For 13 crystals that contain tellurium, we report the volume per atom, formation energy and density as obtained from calculations with PBE, run in the unnamed plane-wave code. Unlike the other columns, the mean atomic mass is not calculated in these runs. It is derived from the formula alone.

```
crystal,structure,mean atomic mass (u),volume per atom (Å³),formation energy (eV/atom),density (g/cm³)
CdHg2Te2Se,P3m1,141.3,34.43,-0.292,6.8
Cd2Hg2Te3Se,R3m,136.0,34.95,-0.324,6.5
ZnPb2Te2Se,P-3m1,135.7,29.61,-0.357,7.6
Pb4TeSeO2,P2/m,133.4,24.56,-0.588,9.0
Zn2Hg2Te3Se,R3m,124.2,31.57,-0.312,6.5
Ba2YInTe5,Cmc2_1,124.0,37.34,-1.325,5.5
CdSn4Te4Se,I4mm,117.7,31.09,-0.303,6.3
Ga2Te5,I4/m,111.1,33.52,-0.240,5.5
GaAuGeTe2Se2,C2,107.5,29.02,-0.236,6.2
Ge3Sb2Te3Se3,C2/m,98.3,28.18,-0.085,5.8
Cd4Pb2TeS5,P3m1,96.0,30.36,-0.499,5.3
NaLi2TlTe3,P4/mmm,89.1,32.83,-0.498,4.5
NaLiSc2Te4,P4/mmm,78.8,26.59,-1.033,4.9
```

- The mean atomic masses and densities in the table broadly rise together, so that a crystal with a higher mean atomic mass usually also has a higher density.
- One departure from this trend is Ba2YInTe5: its mean atomic mass of 124.0 u is higher than that of GaAuGeTe2Se2 (107.5 u), yet its density, 5.5 g/cm³, is lower than the 6.2 g/cm³ of GaAuGeTe2Se2.
- Even with heavier atoms, Ba2YInTe5 ends up less dense than GaAuGeTe2Se2, because its volume per atom of 37.34 Å³ exceeds the 29.02 Å³ of GaAuGeTe2Se2 by enough to compensate. Since density is simply mean atomic mass over volume per atom, nothing else is needed to explain this.
- The mean density is 6.8 g/cm³ among the 8 crystals that contain selenium and 5.1 g/cm³ among the rest.
- Among the crystals listed, the highest density belongs to Pb4TeSeO2 (9.0 g/cm³) and the lowest density to NaLi2TlTe3 (4.5 g/cm³).

The calculations say nothing about whether each of these crystals can be made, and a number of them exist only on paper.